Germanium-doped crystals: substitution energy and maximum gap near the Fermi level

Calculations with PBE in Quantum ESPRESSO gave the substitution energy and maximum gap near the Fermi level of the 15 germanium-doped crystals listed here.

```
crystal     crystal structure                                                              defect  substitution energy (eV)  max. gap near the Fermi level (eV)
Al4GaSbAs4                R3m                                          Ge-doped, cell of 30 atoms                       1.4                               0.260
GaIn2P3                  P3m1                                          Ge-doped, cell of 24 atoms                       0.9                               0.349
ScGaInN3                 P3m1                                          Ge-doped, cell of 24 atoms                       1.3                               0.619
Al2In3P5                  R3m                                          Ge-doped, cell of 30 atoms                       1.7                               0.655
Al3InAs4                P-43m                                          Ge-doped, cell of 32 atoms                       1.7                               0.679
AlGa3P4                  Amm2                                          Ge-doped, cell of 32 atoms                       1.6                               1.039
MgAlGaO4                  R3m                                          Ge-doped, cell of 28 atoms                       4.2                               1.441
ScAlCl6                   R-3                                          Ge-doped, cell of 32 atoms                       3.3                               1.532
TiO2                 P4_2/mnm                                          Ge-doped, cell of 24 atoms                       4.5                               1.770
Si2N2O                 Cmc2_1                                          Ge-doped, cell of 40 atoms                       6.7                               2.635
Mg4Si3SnN8                 C2                                          Ge-doped, cell of 32 atoms                       2.1                               2.671
Sc2AlGaO6                  R3                                          Ge-doped, cell of 40 atoms                       2.3                               2.919
KBe2BO3F2                 R32                                          Ge-doped, cell of 36 atoms                       4.6                               3.506
SiO2                      I-4                                          Ge-doped, cell of 36 atoms                       3.7                               5.270
LiPF6                     R-3  Ge-doped, +3% biaxial strain in the (0001) plane, cell of 32 atoms                       4.1                               6.713
```

The crystals with the larger maximum gap near the Fermi level generally also had the higher substitution energy. The tendency did not hold for Ge-doped Mg4Si3SnN8 and Ge-doped MgAlGaO4. With a larger maximum gap near the Fermi level (2.671 eV against 1.441 eV), Ge-doped Mg4Si3SnN8 nevertheless had the lower substitution energy of the two (2.1 eV against 4.2 eV). No crystal in the table exceeded Ge-doped LiPF6 in maximum gap near the Fermi level, which came to 6.713 eV, and none fell below Ge-doped Al4GaSbAs4, at 0.260 eV. The defects were taken as neutral, and their energies were given for atoms exchanged with the pure elements.